# Crystals of the CdI2 type: c-axis Drude plasma energy and lattice parameter a

The table lists the c-axis Drude plasma energy and lattice parameter a of 10 crystals of the CdI2 type, as calculated with PBEsol in Quantum ESPRESSO.

```
crystal,c-axis Drude plasma energy (eV),a (Å)
TaMo2,7.918,4.47
TaRe2,7.712,4.41
CuSn2,7.578,3.56
TaW2,7.406,4.50
TiNb2,5.896,4.58
TiW2,5.860,4.44
PdTe2,5.505,4.05
Nb2Ge,5.469,3.33
Ti2O,4.675,2.95
Ti2N,4.233,2.97
```

Of all entries, the lattice parameter a is largest for TiNb2 (4.58 Å) and smallest for Ti2O (2.95 Å). Where the lattice parameter a is larger, the c-axis Drude plasma energy is, as a rule, higher too. An exception is formed by TiNb2 and TaRe2: the lattice parameter a of TiNb2 (4.58 Å) is larger than that of TaRe2 (4.41 Å), yet its c-axis Drude plasma energy (5.896 eV) is lower than that of TaRe2 (7.712 eV). The mean lattice parameter a amounts to 4.46 Å among the 3 crystals that contain tantalum and to 3.70 Å among the rest.